Included here are 15 titanium-doped crystals, each with its distance to the site's neighbours and density of states near the Fermi level. The calculations were carried out in the unnamed code at the r2SCAN level.

| crystal | crystal structure | defect | mean distance to neighbours (Å) | DOS within 0.4 eV of the Fermi level (states/eV per atom) |
|---|---|---|---|---|
| Sc2C | CdI2 type | Ti-doped, cell of 27 atoms | 2.0857 | 0.77 |
| Nb2GaC | P6_3/mmc | Ti-doped, cell of 32 atoms | 2.1317 | 0.38 |
| MoN | WC type | Ti-doped, cell of 36 atoms | 2.1503 | 0.52 |
| WMoN2 | Pmc2_1 | Ti-doped, cell of 32 atoms | 2.1774 | 0.37 |
| Nb5C2N3 | Cm | Ti-doped, cell of 30 atoms | 2.2329 | 0.47 |
| Zr2Hf3N5 | R-3m | Ti-doped, cell of 30 atoms | 2.2338 | 0.32 |
| ZrTa2C3 | P-3m1 | Ti-doped, cell of 24 atoms | 2.2603 | 0.29 |
| HfMoCN | P3m1 | Ti-doped, cell of 36 atoms | 2.2796 | 0.38 |
| Zr5Ga2C3 | R-3m | Ti-doped, cell of 30 atoms | 2.3311 | 0.30 |
| W2MoSi4Ge2 | Fmm2 | Ti-doped, cell of 27 atoms | 2.6489 | 0.22 |
| Ta2NbGe6 | C222 | Ti-doped, cell of 36 atoms | 2.7760 | 0.32 |
| TaPd3 | I4/mmm | Ti-doped, cell of 36 atoms | 2.7793 | 0.37 |
| Sc4Ir7Si6 | Im-3m | Ti-doped, cell of 34 atoms | 2.8289 | 0.41 |
| Au5Sn | R32 | Ti-doped, cell of 24 atoms | 2.9134 | 0.39 |
| Zr5Te4 | I4/m | Ti-doped, cell of 27 atoms | 2.9403 | 0.65 |

Within this table, density of states near the Fermi level and distance to the site's neighbours show no clear relationship.